Results for gold-doped crystals that contain fluorine: substitution energy and gap between filled and empty levels

I used VASP with PBE to calculate the substitution energy and gap between filled and empty levels for 6 gold-doped crystals that contain fluorine. The table gives the values I obtained.

| crystal | crystal structure | defect | substitution energy (eV) | gap between filled and empty levels (eV) |
|---|---|---|---|---|
| PbIF | – | Au-doped, sheet, cell of 24 atoms | 2.4 | 0.00 |
| CaMgF4 | I4_1md | Au-doped, cell of 24 atoms | 9.6 | 0.58 |
| CaCdF4 | R-3m | Au-doped, cell of 24 atoms | 10.0 | 0.84 |
| ZnF2 | rutile | Au-doped, cell of 24 atoms | 5.1 | 0.47 |
| MgF2 | rutile | Au-doped, +1.5% biaxial strain in the (001) plane, cell of 24 atoms | 9.1 | 0.51 |
| Ca3PbF8 | P4/mmm | Au-doped, cell of 48 atoms | 5.6 | 0.00 |

In general I found that a higher substitution energy goes together with a larger gap between filled and empty levels, but not in every case. For Au-doped Ca3PbF8 and Au-doped ZnF2, the relation is reversed. The substitution energy of Au-doped Ca3PbF8 is higher (5.6 eV against 5.1 eV), but its gap between filled and empty levels is smaller (0.00 eV against 0.47 eV).

Here the defects carry no charge, and their energies assume that atoms are exchanged with the pure elements.